**Crystals that contain nitrogen and their density and volume per atom**

In this section I turn to 10 crystals that contain nitrogen. Their density and volume per atom, as listed below, come from calculations with PBE that I carried out in the unnamed plane-wave code. The column of mean atomic masses stands apart from the others: its values follow from the composition alone.

```json
[
  {"crystal": "SiBN2 (P-3m1)", "density (g/cm³)": 3.7, "mean atomic mass (u)": 17, "volume per atom (Å³)": 7.5},
  {"crystal": "Si3N4 (P6_3/m)", "density (g/cm³)": 3.1, "mean atomic mass (u)": 20, "volume per atom (Å³)": 10.6},
  {"crystal": "Mg2Si3N3 (P-62m)", "density (g/cm³)": 2.9, "mean atomic mass (u)": 22, "volume per atom (Å³)": 12.3},
  {"crystal": "Mg3TiN3 (P6_3/mmc)", "density (g/cm³)": 2.8, "mean atomic mass (u)": 23, "volume per atom (Å³)": 13.8},
  {"crystal": "Al3RuN (Pmma)", "density (g/cm³)": 5.4, "mean atomic mass (u)": 39, "volume per atom (Å³)": 12.2},
  {"crystal": "Nb2MoN3 (P-62m)", "density (g/cm³)": 8.4, "mean atomic mass (u)": 54, "volume per atom (Å³)": 10.7},
  {"crystal": "Ru2Si2N (P4/mmm)", "density (g/cm³)": 6.5, "mean atomic mass (u)": 54, "volume per atom (Å³)": 13.9},
  {"crystal": "MgIn2N2 (R-3m)", "density (g/cm³)": 6.2, "mean atomic mass (u)": 56, "volume per atom (Å³)": 15.0},
  {"crystal": "InN (zinc blende)", "density (g/cm³)": 6.7, "mean atomic mass (u)": 64, "volume per atom (Å³)": 16.1},
  {"crystal": "Ta2N (P-31m)", "density (g/cm³)": 15.5, "mean atomic mass (u)": 125, "volume per atom (Å³)": 13.5}
]
```

- On the whole, crystals with a higher mean atomic mass also have a larger volume per atom, although the rule is not without exceptions.
- I note an exception in Nb2MoN3 and Mg3TiN3. Although Nb2MoN3 has a higher mean atomic mass (54 u) than Mg3TiN3 (23 u), its volume per atom of 10.7 Å³ is smaller than the 13.8 Å³ found for Mg3TiN3.
- Likewise, Ta2N has a higher mean atomic mass than Ru2Si2N, at 125 u against 54 u, while its volume per atom of 13.5 Å³ is nonetheless smaller than the value of 13.9 Å³ for Ru2Si2N.
- The mean volume per atom is 11.1 Å³ for the 4 crystals that contain silicon and 13.6 Å³ for all the others.
- The largest volume per atom in the table belongs to InN and the smallest to SiBN2.

I note that volumes from PBE tend to be slightly larger than measured ones, which makes the densities slightly too low.